# Basal-plane lattice thermal conductivity at 300 K and longitudinal speed of sound of crystals that contain selenium from calculation

Below are 6 crystals that contain selenium. Their basal-plane lattice thermal conductivity at 300 K and longitudinal speed of sound come from PBEsol calculations carried out in VASP 6.6.1.

| crystal | structure | basal-plane lattice thermal conductivity at 300 K (W/(m K)) | longitudinal speed of sound (km/s) |
|---|---|---|---|
| Mg2Zn2CdSe5 | I-4m2 | 8 | 4.20 |
| ZnCd2Se3 | I-4m2 | 6 | 3.81 |
| CsLaSe2 | R-3m | 2 | 3.42 |
| MgCdSe2 | R-3m | 2 | 4.52 |
| BaSe3 | P-42_1m | 1 | 3.41 |
| InTlSe2 | I4/mcm | 0 | 2.62 |

Comparing any two crystals, the one with the higher longitudinal speed of sound usually has the higher basal-plane lattice thermal conductivity at 300 K too. MgCdSe2 and ZnCd2Se3 go against this tendency: MgCdSe2 has the higher longitudinal speed of sound (4.52 km/s against 3.81 km/s), yet its basal-plane lattice thermal conductivity at 300 K, 2 W/(m K), is lower than that of ZnCd2Se3, 6 W/(m K). The longitudinal speed of sound ranges from 2.62 km/s for InTlSe2 to 4.52 km/s for MgCdSe2.